The table below lists shear modulus, volume per atom and elastic constant C13 for 7 crystals of space group P3m1, all calculated with PET-OMat-S in UPET.

```
crystal	shear modulus (GPa)	volume per atom (Å³)	C13 (GPa)
Li3Mg5	14.0	21.599	9.7
BaSiBH	54.9	16.271	34.4
In5Ni2Ag2Bi	14.6	21.785	44.7
HgSiPN	32.4	17.691	54.5
Al5GaAs3N3	45.1	16.311	62.6
CoCuAg	44.4	13.643	78.0
NiPtSi	56.3	13.587	130.4
```

There is a tendency for volume per atom and elastic constant C13 to move in opposite directions: where the volume per atom is larger, the elastic constant C13 is usually lower. An exception shows up with HgSiPN, whose volume per atom of 17.691 Å³ is larger than that of BaSiBH (16.271 Å³). Its elastic constant C13, 54.5 GPa, is nonetheless higher than the 34.4 GPa of BaSiBH. With volume per atom values of 13.643 Å³ and 13.587 Å³, CoCuAg and NiPtSi are nearly matched, whereas their elastic constant C13 comes out at 78.0 GPa and 130.4 GPa.